Calculations with PBEsol in VASP were carried out for 6 crystals that contain zinc, and the resulting refractive index, static permittivity and density are collected in the table.

| crystal | structure | long-wavelength refractive index | static relative permittivity | density (g/cm³) |
|---|---|---|---|---|
| ZnAl2Se4 | I-4 | 2.6 | 9.22 | 4.38 |
| Zn3BeSe4 | P-43m | 2.6 | 9.62 | 5.17 |
| MgZn2Te3 | P3m1 | 2.8 | 10.37 | 5.02 |
| HfZn2O4 | spinel | 2.1 | 12.52 | 7.67 |
| Zn3Si2GeN6 | C2/m | 2.7 | 48.93 | 6.37 |
| Hf2ZnGeO6 | R3 | 2.4 | 126.07 | 8.16 |

The lowest density is obtained for ZnAl2Se4 (4.38 g/cm³) and the highest density for Hf2ZnGeO6 (8.16 g/cm³). Density and static permittivity follow each other loosely: the crystals with a higher density are mostly those with a higher static permittivity. An exception is found for Zn3BeSe4 and MgZn2Te3: Zn3BeSe4 has the higher density of the two (5.17 g/cm³ against 5.02 g/cm³), yet its static permittivity is lower (9.62 against 10.37).